## Table of substitution energy and maximum gap near the Fermi level for point defects in crystals that contain sulfur

Listed below are 6 point defects in crystals that contain sulfur with their substitution energy and maximum gap near the Fermi level, as calculated with r2SCAN+SOC in the unnamed plane-wave code.

\begin{tabular}{lrrrr}
\hline
crystal & crystal structure & defect & substitution energy (eV) & max. gap near the Fermi level (eV) \\
\hline
Cu2ZnSnS4 & I-4 & Ta-doped, cell of 40 atoms & 1.73 & 0.30 \\
Cu2HgGeS4 & Pmn2\_1 & Ga-doped, cell of 32 atoms & -0.86 & 0.48 \\
CdCu2GeS4 & Pmn2\_1 & Ga-doped, cell of 32 atoms & -0.79 & 0.92 \\
Ag2S3 & Fdd2 & Cu-doped, cell of 30 atoms & -0.21 & 1.36 \\
BeAg2SiS4 & I-4 & In-doped, cell of 40 atoms & 1.31 & 2.50 \\
ZnS & zinc blende & Se-doped, cell of 32 atoms & 0.37 & 2.60 \\
\hline
\end{tabular}

In these data, the maximum gap near the Fermi level did not follow the substitution energy in any recognisable way. The substitution energy ranged from -0.86 eV for Ga-doped Cu2HgGeS4 to 1.73 eV for Ta-doped Cu2ZnSnS4.